### Computed volume per atom, elastic constant C44 and elastic constant C33 of crystals of space group R3m that contain silicon

The volume per atom, elastic constant C44 and elastic constant C33 of 11 crystals of space group R3m that contain silicon were calculated with PET-OMat-S in UPET 0.3.1 and are listed below.

| crystal | volume per atom (Å³) | C44 (GPa) | C33 (GPa) |
|---|---|---|---|
| ZnSiN2 | 10.76 | 77.27 | 336.39 |
| HfAlSiC | 14.49 | 21.71 | 257.49 |
| Si7Ge4C3 | 16.36 | 51.02 | 238.94 |
| Co2IrRuSi8 | 14.18 | 56.61 | 238.84 |
| Co2NiIrSi8 | 13.64 | 50.42 | 226.31 |
| Si8GeC | 18.63 | 55.74 | 207.61 |
| Si13Ge | 20.62 | 52.71 | 179.81 |
| Si3Ge5Sn2 | 24.98 | 32.88 | 123.09 |
| Si4Ge5Pb | 23.87 | 30.51 | 99.57 |
| Si2Sn3 | 29.56 | 22.61 | 94.03 |
| CaMgSi2Ge2 | 21.68 | 27.09 | 88.59 |

Range of the volume per atom: from 10.76 Å³ for ZnSiN2 to 29.56 Å³ for Si2Sn3. In most cases, the crystal with the higher elastic constant C33 has the smaller volume per atom. HfAlSiC and Co2NiIrSi8 go against this. HfAlSiC has the higher elastic constant C33 (257.49 GPa against 226.31 GPa), yet its volume per atom is larger: 14.49 Å³ against 13.64 Å³. Likewise, Si3Ge5Sn2 has a higher elastic constant C33 than CaMgSi2Ge2 (123.09 GPa compared with 88.59 GPa), whereas its volume per atom is larger (24.98 Å³ compared with 21.68 Å³).

Some of these crystals exist only on paper, and calculations of this kind do not show which of them can be made.